Set out below are the mean nearest-neighbour distance, minimum direct gap and maximum zone-centre phonon frequency without LO shift of 17 crystals that contain lead. Every value was calculated with CP2K, using PBE+D3.

```
crystal,mean nearest-neighbour distance (Å),minimum direct gap (eV),"max. phonon at Γ, no LO shift (cm⁻¹)"
CsPbIBr2 (P4/mmm),3.269,1.36,82.7
CsPbBr3 (cubic perovskite),3.211,1.78,97.4
HgPbTe2 (P3m1),2.918,0.54,136.8
CdPbTe2 (P3m1),2.906,1.34,145.5
ZnPbTe2 (P3m1),2.779,1.26,167.5
HgPbSe2 (R3m),2.726,0.76,172.4
Ag2PbAsI (P3m1),2.764,0.66,185.3
SnPbBr6 (R3),2.725,1.45,186.8
HgPbS2 (R3m),2.788,1.06,235.6
SnPbCl6 (R3),2.549,2.42,276.7
PbO (P4/nmm),2.353,2.11,381.9
SnPbO2 (P4mm),2.289,1.87,429.0
Li4PbSe2I2 (P4/mmm),2.675,0.76,430.6
SiPbP2 (P3m1),2.361,0.76,522.2
In2Pb2O5 (Ima2),2.198,1.19,595.2
GePbC2 (P-4m2),2.090,1.13,618.4
SiPbC2 (P6_3mc),1.979,1.38,877.9
```

Taken as a whole, the table shows the mean nearest-neighbour distance decreasing as the maximum zone-centre phonon frequency without LO shift increases, albeit not in every case. The tendency does not hold for HgPbS2 and HgPbSe2. Although the maximum zone-centre phonon frequency without LO shift of HgPbS2 is higher (235.6 cm⁻¹ as against 172.4 cm⁻¹), its mean nearest-neighbour distance of 2.788 Å is larger than the 2.726 Å of HgPbSe2. At 877.9 cm⁻¹, the maximum zone-centre phonon frequency without LO shift of SiPbC2 is the highest in the table, whereas that of CsPbIBr2, at 82.7 cm⁻¹, is the lowest. Those crystals that contain bromine, 3 in number, average 122.3 cm⁻¹ in maximum zone-centre phonon frequency without LO shift, whereas the rest average 369.6 cm⁻¹.